This table gives the substitution energy and distance to the site's neighbours for 11 phosphorus-doped crystals. The values come from calculations with PET-OMAD-S, done in UPET 0.3.1.

```
crystal   crystal structure                     defect  substitution energy (eV)  mean distance to neighbours (Å)
Si3C                   R-3m  P-doped, cell of 32 atoms                     -0.59                             2.30
Zr4Al2CS              P-3m1  P-doped, cell of 32 atoms                     -0.36                             2.46
PdSe2                  Pa-3  P-doped, cell of 24 atoms                     -0.16                             2.39
Ta2WMoC4               Amm2  P-doped, cell of 24 atoms                     -0.04                             2.35
GeSn               wurtzite  P-doped, cell of 36 atoms                     -0.02                             2.62
MoSi5C6                  Cm  P-doped, cell of 36 atoms                      0.12                             2.26
Si3Ge                  P2/m  P-doped, cell of 32 atoms                      0.23                             2.36
RuSi                  P2_13  P-doped, cell of 32 atoms                      0.26                             2.71
ZrPdSn         half-Heusler  P-doped, cell of 24 atoms                      0.26                             2.61
GaN             zinc blende  P-doped, cell of 54 atoms                      2.34                             2.19
ZrTiVN3                P3m1  P-doped, cell of 24 atoms                      2.40                             2.34
```

The distance to the site's neighbours does not follow the substitution energy in any clear way in this table. The distance to the site's neighbours of P-doped RuSi is 2.71 Å, the largest in the table. The distance to the site's neighbours of P-doped GaN is 2.19 Å, the smallest. The defect energies assume exchange of atoms with the pure elements. The defects are neutral.